Overview of density and volume per atom in crystals of space group I-4m2

This page collects the density and volume per atom of 20 crystals of space group I-4m2, as calculated with LDA in CP2K 2026.2. No calculation is needed for the mean atomic mass, which is fixed by the chemical formula.

| crystal | density (g/cm³) | volume per atom (Å³) | mean atomic mass (u) |
|---|---|---|---|
| Si5C | 2.6 | 15.9 | 25.4 |
| Si9Ge | 2.7 | 19.8 | 32.5 |
| Ti3Si4SnS16 | 3.0 | 20.8 | 37.0 |
| AlGa2P3 | 3.6 | 19.8 | 43.2 |
| Mg4SbBr2N | 3.9 | 20.7 | 49.1 |
| AlSb2P3 | 4.1 | 24.4 | 60.6 |
| ScGeSe2I | 4.6 | 28.8 | 80.5 |
| TiGeO4 | 4.8 | 10.7 | 30.7 |
| ZnCd2S3 | 4.8 | 22.4 | 64.4 |
| Y2TeSe2 | 4.8 | 31.9 | 92.7 |
| Zn2CdSeS2 | 5.0 | 21.5 | 64.4 |
| AlSb2As3 | 5.0 | 27.4 | 82.5 |
| In3SbP2 | 5.3 | 27.6 | 88.0 |
| In5As4P | 5.5 | 27.1 | 90.5 |
| Ga3Sb2As | 5.6 | 25.9 | 87.9 |
| Ga2InSb2As | 5.7 | 27.8 | 95.5 |
| Ge5C | 5.8 | 18.0 | 62.5 |
| Ga3AsN2 | 6.0 | 14.3 | 52.0 |
| AlIn2N3 | 6.2 | 13.4 | 49.8 |
| Hg3Te2Se | 8.1 | 31.9 | 156.0 |

There is a general tendency here: where the volume per atom is larger, the mean atomic mass is usually higher as well. This does not hold for Si9Ge and AlIn2N3. The volume per atom of Si9Ge is larger (19.8 Å³ against 13.4 Å³), but its mean atomic mass of 32.5 u is lower than the 49.8 u of AlIn2N3. Ti3Si4SnS16 and Ge5C go against the tendency as well. With 20.8 Å³, Ti3Si4SnS16 has the larger volume per atom (the figure for Ge5C is 18.0 Å³), but at 37.0 u its mean atomic mass is lower than that of Ge5C, 62.5 u. Of the crystals in the table, 4 contain selenium. Their mean volume per atom is 28.5 Å³, while that of the others is 21.0 Å³.